### Calculated electron affinity and ionisation energy for films with (110) faces

Each row is one of 10 films with (110) faces. The columns give the electron affinity and ionisation energy. These are calculated values, obtained with HSE06 in VASP. The crystal structures were relaxed with PBE before these calculations.

```
crystal,crystal structure,film,electron affinity (eV),ionisation energy (eV)
GaCuSe2(110),I-42d,6.0 Å,4.4,6.066
PbSe(110),rock salt,11.0 Å,4.2,4.741
AlP(110),zinc blende,7.8 Å,4.1,6.276
AlAs(110),zinc blende,22.3 Å,4.1,5.783
AlSb(110),zinc blende,8.8 Å,3.9,5.306
InAs(110),zinc blende,8.8 Å,3.9,5.292
ZnSe(110),zinc blende,12.2 Å,3.6,6.345
AlN(110),zinc blende,4.7 Å,3.2,5.994
SiGe(110),zinc blende,"7.9 Å, H-capped",3.1,4.995
CaSe(110),rock salt,10.5 Å,2.2,4.836
```

Among these crystals, the electron affinity of GaCuSe2(110) is largest, at 4.4 eV. The electron affinity of CaSe(110) is smallest, at 2.2 eV. The ionisation energy does not follow the electron affinity in any clear way in these data.